### Aluminium vacancies: defect formation energy and maximum gap near the Fermi level

Here you will find 8 aluminium vacancies, each with its defect formation energy and maximum gap near the Fermi level. None of these values are measured. They come from LDA calculations run in GPAW.

```
crystal    crystal structure                                      defect  defect formation energy (eV)  max. gap near the Fermi level (eV)
GaAlAs2                P-4m2                Al vacancy, cell of 31 atoms                          4.00                                 0.8
AlInS3              P6_3/mmc                Al vacancy, cell of 29 atoms                          4.69                                 1.2
Al2GaInS6                 R3  Al vacancy (site 2 of 2), cell of 29 atoms                          5.97                                 1.3
AlAs                wurtzite                Al vacancy, cell of 47 atoms                          3.30                                 1.4
LiAlSe2                 R-3m                Al vacancy, cell of 27 atoms                          4.58                                 1.5
ScAlN2                   R3m                Al vacancy, cell of 27 atoms                          9.44                                 2.4
Mg2NbAlO6                 R3                Al vacancy, cell of 39 atoms                         12.08                                 3.6
AlN                 wurtzite                Al vacancy, cell of 35 atoms                         10.18                                 3.7
```

Across the table, a larger maximum gap near the Fermi level tends to go with a higher defect formation energy. The Al vacancy in AlAs and the Al vacancy in AlInS3 are an example where the tendency fails: the maximum gap near the Fermi level of the Al vacancy in AlAs is larger (1.4 eV against 1.2 eV), and still its defect formation energy, 3.30 eV, is lower than the 4.69 eV found for the Al vacancy in AlInS3. The same happens for the Al vacancy in LiAlSe2 and the Al vacancy in Al2GaInS6. Although the Al vacancy in LiAlSe2 has a larger maximum gap near the Fermi level (1.5 eV, against 1.3 eV for the Al vacancy in Al2GaInS6), its defect formation energy is lower, at 4.58 eV compared with 5.97 eV. The highest defect formation energy here is that of the Al vacancy in Mg2NbAlO6, 12.08 eV, and the lowest is that of the Al vacancy in AlAs, 3.30 eV.

Only neutral defects are included, and the energies assume atoms are exchanged with the pure elements.